## Table of defect formation energy, outward shift of the neighbours and maximum shift of a host atom for point defects in crystals that contain niobium

Using VASP 6.6.1 with PBEsol, we computed the defect formation energy, outward shift of the neighbours and maximum shift of a host atom of 10 point defects in crystals that contain niobium. The results are listed in the table.

| crystal | crystal structure | defect | defect formation energy (eV) | mean outward shift of neighbours (Å) | max. shift of a host atom (Å) |
|---|---|---|---|---|---|
| TiNbCo4 | F-43m | Nb-on-Co antisite, cell of 24 atoms | 0.943 | 0.040 | 0.1 |
| Nb3C2I | P-3m1 | C vacancy, cell of 23 atoms | 1.386 | 0.029 | 0.1 |
| K2TaNbO6 | Fm-3m | Ta vacancy, cell of 39 atoms | 17.840 | 0.117 | 0.1 |
| NbCr2MoN2 | P4mm | Nb-on-Cr antisite (site 2 of 2), cell of 24 atoms | 0.255 | 0.082 | 0.1 |
| HfNbO4 | P-42_1m | Hf vacancy, cell of 23 atoms | 3.458 | 0.164 | 0.2 |
| TaNb2CN2 | P3m1 | Ta-on-Nb antisite (next to 6 N), cell of 24 atoms | 0.031 | -0.009 | 0.0 |
| TaNb2N3 | R32 | Ta-on-Nb antisite, −1% biaxial strain in the (0001) plane, cell of 24 atoms | 0.030 | -0.009 | 0.0 |
| TaNbN | P31m | Nb vacancy, cell of 26 atoms | 3.166 | 0.037 | 0.1 |
| Ti3NbO8 | Cmmm | Ti vacancy (site 2 of 2), cell of 23 atoms | 9.387 | 0.137 | 0.2 |
| NbV3O8 | Cmmm | O vacancy (site 2 of 3), cell of 23 atoms | 4.495 | 0.296 | 0.4 |

The 4 crystals that contain oxygen had a mean outward shift of the neighbours of 0.178 Å, while the mean for the remaining crystals was 0.028 Å. I found that a larger maximum shift of a host atom usually went together with a larger outward shift of the neighbours. The defects had no charge, and the energies assumed that atoms were exchanged with the pure elements.